# Films that contain oxygen: band gap and ionisation energy

Each row of the table belongs to one of 12 films that contain oxygen and gives band gap and ionisation energy, calculated with r2SCAN in VASP 6.6.1.

| crystal | crystal structure | film | band gap (eV) | ionisation energy (eV) |
|---|---|---|---|---|
| BaZrO3(100) | I4/mcm | 6.0 Å | 4.1 | 5.0 |
| PbSO3(010) | P2_1/m | 10.8 Å | 3.5 | 6.3 |
| La2SO2(11-20) | P-3m1 | 4.0 Å | 3.2 | 4.8 |
| HfO2(100) | P4_2/nmc | 5.3 Å | 3.1 | 4.9 |
| Ba2YTaO6(110) | Fm-3m | 6.0 Å | 2.7 | 5.2 |
| CaLaAlO4(100) | I4mm | 5.6 Å | 2.5 | 4.0 |
| Nb2O5(010) | Pmmn | 19.3 Å | 1.6 | 6.1 |
| CsRbO2(100) | Imm2 | 8.4 Å | 1.4 | 2.0 |
| CaZnO2(11-20) | R-3m | 4.8 Å | 1.4 | 4.0 |
| In2O3(100) | C2/m | 11.6 Å | 1.2 | 6.5 |
| V2O5(010) | Pmmn | 17.4 Å | 1.2 | 6.9 |
| Cs2O(11-20) | R-3m | 8.2 Å | 1.0 | 2.0 |

Across the table, the ionisation energy and the band gap vary without a clear connection.